### Results for crystals that contain tungsten: mean nearest-neighbour distance and density

The table lists the mean nearest-neighbour distance and density of 9 crystals that contain tungsten, calculated with PBEsol in VASP 6.6.1. Mean atomic mass is determined by the formula and was not calculated.

```json
[
  {"crystal": "Re3W", "structure": "P-6m2", "mean atomic mass (u)": 186, "mean nearest-neighbour distance (Å)": 2.7252, "density (g/cm³)": 20.661},
  {"crystal": "CrW2", "structure": "P-3m1", "mean atomic mass (u)": 140, "mean nearest-neighbour distance (Å)": 2.5601, "density (g/cm³)": 15.832},
  {"crystal": "Ta3W2C5", "structure": "Immm", "mean atomic mass (u)": 97, "mean nearest-neighbour distance (Å)": 2.1929, "density (g/cm³)": 15.098},
  {"crystal": "CrW2CO2", "structure": "Amm2", "mean atomic mass (u)": 77, "mean nearest-neighbour distance (Å)": 2.1519, "density (g/cm³)": 12.652},
  {"crystal": "WO2", "structure": "I4_1/amd", "mean atomic mass (u)": 72, "mean nearest-neighbour distance (Å)": 1.9829, "density (g/cm³)": 11.158},
  {"crystal": "W3Mo5N8", "structure": "Cm", "mean atomic mass (u)": 71, "mean nearest-neighbour distance (Å)": 2.1406, "density (g/cm³)": 11.983},
  {"crystal": "TiWCN", "structure": "P-3m1", "mean atomic mass (u)": 64, "mean nearest-neighbour distance (Å)": 2.1526, "density (g/cm³)": 10.580},
  {"crystal": "Ti2WCN2", "structure": "Imm2", "mean atomic mass (u)": 53, "mean nearest-neighbour distance (Å)": 2.0984, "density (g/cm³)": 9.124},
  {"crystal": "Sr2MgWO6", "structure": "I4/m", "mean atomic mass (u)": 48, "mean nearest-neighbour distance (Å)": 2.0701, "density (g/cm³)": 6.472}
]
```

Crystals with a larger mean nearest-neighbour distance tend to have a higher density as well. An exception is TiWCN. With a larger mean nearest-neighbour distance than W3Mo5N8 (2.1526 Å and 2.1406 Å), it has the lower density (10.580 g/cm³ and 11.983 g/cm³). Likewise, the mean nearest-neighbour distance of Ti2WCN2 is larger than that of WO2 (2.0984 Å against 1.9829 Å), but its density, at 9.124 g/cm³, is lower than that of WO2 (11.158 g/cm³). Of all entries, Re3W has the largest mean nearest-neighbour distance, at 2.7252 Å. WO2 has the smallest, at 1.9829 Å.